The table below lists the defect formation energy and maximum shift of a host atom of 17 point defects in crystals that contain titanium, calculated with PET-OMAD-S in UPET 0.3.1.

\begin{tabular}{lrrrr}
\hline
crystal & crystal structure & defect & defect formation energy (eV) & max. shift of a host atom (Å) \\
\hline
Zr3Ti2Si3 & P6\_3/mcm & Zr vacancy, cell of 31 atoms & 3.669 & 0.09 \\
TiW2B6 & R-3m & W vacancy, cell of 35 atoms & -0.264 & 0.09 \\
TiSe & Pnma & Se vacancy, cell of 31 atoms & 4.154 & 0.08 \\
TiMoC & P3m1 & Ti interstitial, cell of 28 atoms & 5.102 & 0.21 \\
HfTiCN & P4/mmm & C-on-N antisite, +0.5\% biaxial strain in the (001) plane, cell of 32 atoms & 1.978 & 0.04 \\
ZrHf3Ti2N6 & P2/m & Zr-on-Hf antisite (site 1 of 2), cell of 24 atoms & -0.071 & 0.04 \\
Ti2CO & R-3m & N interstitial, cell of 29 atoms & 2.010 & 1.84 \\
YTi2Ga4 & I4/mmm & Ga vacancy, cell of 27 atoms & 2.139 & 0.13 \\
Ti3NbSi4 & Pmmm & Si-on-Ti antisite (site 2 of 3), cell of 32 atoms & 1.169 & 0.16 \\
Ti3IrSi4 & Pm & Si-on-Ir antisite, cell of 32 atoms & 2.491 & 0.27 \\
ZrHfTi2Si8 & Cm & Ti-on-Si antisite (site 2 of 6), cell of 24 atoms & -0.124 & 0.19 \\
HfTi3CN & Amm2 & C-on-N antisite, cell of 24 atoms & 2.328 & 0.03 \\
ZrHfTiN3 & P3m1 & N vacancy (next to 3 Ti and 3 Zr), cell of 23 atoms & 2.967 & 0.10 \\
TiSn3S8 & R-3m & Sn vacancy, cell of 23 atoms & 2.217 & 0.85 \\
TiTaC & Imma & C vacancy (next to 2 Ta and 4 Ti), cell of 23 atoms & 2.809 & 0.05 \\
Ti3AlC & Pm-3m & Al vacancy, cell of 34 atoms & 3.210 & 0.02 \\
TiCo2NiSi5 & Imm2 & Ti vacancy, cell of 35 atoms & 2.736 & 0.15 \\
\hline
\end{tabular}

Knowledge of the maximum shift of a host atom of a crystal in this table gives little indication of its defect formation energy. Of all crystals listed, the Ti interstitial in TiMoC shows the highest defect formation energy (5.102 eV). At the other end of the range stands the W vacancy in TiW2B6, with -0.264 eV.

The defect energies are given for neutral defects, with atoms exchanged with the pure elements.